### Mean nearest-neighbour distance and formation energy of crystals of three elements

Listed below are 10 crystals of three elements with their mean nearest-neighbour distance and formation energy, each worked out in MACE 0.3.16 with MACE-MPA-0.

| crystal | structure | mean nearest-neighbour distance (Å) | formation energy (eV/atom) |
|---|---|---|---|
| HfSiO4 | P-42_1m | 1.84 | -3.1143 |
| Ga3Sb2P | C222_1 | 2.49 | -0.2278 |
| InCd2P | Cmcm | 2.80 | 0.0633 |
| Ga2Cd3Pt3 | Pmm2 | 2.62 | -0.2570 |
| WMoN | I4_1md | 2.12 | -0.1956 |
| InCuO | Cmme | 2.03 | -0.5407 |
| TiCo2Ni | P4/mmm | 2.54 | -0.3601 |
| NiRuGe2 | Pmn2_1 | 2.43 | -0.2958 |
| Ga2BiAs | P-4m2 | 2.59 | -0.1262 |
| Hf2SeN | Pmm2 | 2.44 | -1.0815 |

No crystal here goes above the formation energy of InCd2P, which is 0.0633 eV/atom, or below that of HfSiO4, which is -3.1143 eV/atom. The mean nearest-neighbour distance and the formation energy mostly go up together in this table: a larger mean nearest-neighbour distance usually comes with a higher formation energy. Not all crystals follow this pattern. The mean nearest-neighbour distance is larger for TiCo2Ni (2.54 Å) than for WMoN (2.12 Å), whereas the formation energy of TiCo2Ni (-0.3601 eV/atom) is lower than that of WMoN (-0.1956 eV/atom).